Crystals of space group F-43m: band gaps

The table lists band gaps for 16 crystals of space group F-43m, calculated with HSE06@PBE in GPAW. Relaxation of the structures had been done earlier, with PBEsol. Mean atomic masses come from the chemical formulas, not from the calculations.

| crystal | mean atomic mass (u) | band gap (eV) |
|---|---|---|
| RbTlPtI6 | 138.48 | 0.83 |
| RbNaPtI6 | 118.33 | 0.87 |
| CsNaGeBr6 | 78.66 | 1.21 |
| CsKAgBiI6 | 125.03 | 1.30 |
| Zn8SeS6O | 50.65 | 1.70 |
| CsRbInAgCl6 | 65.38 | 2.24 |
| ZnCdRh4O8 | 51.24 | 2.39 |
| CsNaGeCl6 | 49.03 | 2.80 |
| MgZnAl4S8 | 32.44 | 3.46 |
| CsKSnCl6 | 55.94 | 3.88 |
| CaSeO4 | 30.51 | 4.39 |
| BaTaSbO6 | 59.56 | 4.54 |
| BaTaAlPbO6 | 64.85 | 4.77 |
| KBaNbSnO6 | 48.40 | 5.13 |
| HfSiO4 | 45.10 | 6.41 |
| CsKSiF6 | 34.90 | 9.42 |

Sorting by mean atomic mass roughly reverses the order by band gap, with smaller band gaps mostly among crystals of higher mean atomic mass. The tendency fails for BaTaAlPbO6 compared with CsNaGeCl6. Its mean atomic mass is higher (64.85 u against 49.03 u), but its band gap is larger (4.77 eV against 2.80 eV).

Likewise, BaTaSbO6 has a higher mean atomic mass than Zn8SeS6O (59.56 u vs. 50.65 u), while its band gap is larger (4.54 eV vs. 1.70 eV). Of all entries, CsKSiF6 reaches the largest band gap, 9.42 eV, while RbTlPtI6 has the smallest band gap, 0.83 eV.